The density, Poisson's ratio and Young's modulus of crystals of space group F-43m

For 14 crystals of space group F-43m I calculated the density, Poisson's ratio and Young's modulus with PET-OMAD-S, using UPET, and the following table sets out the results.

| crystal | density (g/cm³) | Poisson's ratio | Young's modulus (GPa) |
|---|---|---|---|
| TiAlWMo | 9.64 | 0.42 | 93.1 |
| Li2CdAg | 5.74 | 0.38 | 33.1 |
| NbVMo2 | 9.16 | 0.37 | 160.6 |
| MgZrGaRu | 7.18 | 0.37 | 96.5 |
| Li2InPd | 6.21 | 0.37 | 51.0 |
| Li2ZnIr | 8.73 | 0.36 | 79.0 |
| Y4MgZnSe8 | 4.77 | 0.35 | 51.7 |
| Na2AuSn | 7.22 | 0.33 | 43.5 |
| Li2GaIr | 8.85 | 0.33 | 104.5 |
| CaZrIr4 | 14.78 | 0.33 | 234.4 |
| LiMgRhSn | 6.59 | 0.30 | 110.3 |
| TiAlIrRu | 11.12 | 0.26 | 315.3 |
| Si7PbC8 | 4.63 | 0.21 | 333.3 |
| Be5Pd | 4.77 | 0.18 | 283.1 |

Where the Young's modulus is higher, the Poisson's ratio is mostly lower. I would point to NbVMo2 and Na2AuSn as a case that goes against this. Although NbVMo2 has the higher Young's modulus (160.6 GPa, compared with 43.5 GPa), its Poisson's ratio (0.37) is higher than that of Na2AuSn (0.33). Here is another case that does not fit. Compared with Li2InPd, TiAlWMo has the higher Young's modulus, 93.1 GPa against 51.0 GPa, and still its Poisson's ratio is higher: 0.42 as opposed to 0.37. Of the crystals in the table, 5 contain lithium. Their mean Young's modulus is 75.6 GPa, against 179.1 GPa for the remaining ones.